### Calculated band gaps for crystals of space group Pnma

We calculated the band gaps of 6 crystals of space group Pnma. The method was B1WC. The program was VASP 6.6.1. The results are collected in the table below. All structures had been relaxed in advance. That relaxation used r2SCAN, a different method. One column is different from the others. The mean atomic mass comes from the formula, not from the calculations.

```
crystal	mean atomic mass (u)	band gap (eV)
TlAgS	114.8	1.16
TlAgTe	146.6	1.29
SnS	75.4	1.52
TlPbBr3	130.3	3.26
CsPbI3	144.2	3.30
CsPbBr3	116.0	3.75
```

We looked for a connection between the band gap and the mean atomic mass. In this table, none is clearly visible. The table contains 3 crystals that contain lead. For these, the mean band gap comes to 3.44 eV. For all others it comes to 1.32 eV. The band gap is largest for CsPbBr3. Its value is 3.75 eV. The band gap is smallest for TlAgS. Its value is 1.16 eV.